Crystals that contain oxygen: band gap and effective electron mass

The band gap and effective electron mass given here for 7 crystals that contain oxygen were obtained by calculation, using AM05 as implemented in ABINIT 10.8.3. The calculations use structures that had first been relaxed with PBEsol.

| crystal | band gap (eV) | electron mass (mₑ) |
|---|---|---|
| TiSiO4 (F-43m) | 4.147 | 3.65 |
| Ba2ZrTiO6 (Fm-3m) | 2.343 | 0.58 |
| TiO2 (I4_1/amd) | 2.093 | 0.56 |
| SrTiO3 (cubic perovskite) | 1.874 | 0.55 |
| YInH6O6 (P-6) | 3.038 | 0.38 |
| Mg2ZnSnO4 (I4mm) | 1.629 | 0.31 |
| MgZnO2 (Pm) | 1.788 | 0.27 |

The largest effective electron mass in the table belongs to TiSiO4, at 3.65 mₑ. The smallest belongs to MgZnO2, at 0.27 mₑ. There is a tendency, with some exceptions, for the effective electron mass to be larger in crystals where the band gap is larger. Compare YInH6O6 with TiO2. Although YInH6O6 has the larger band gap (3.038 eV, against 2.093 eV for TiO2), its effective electron mass of 0.38 mₑ is smaller than the 0.56 mₑ of TiO2.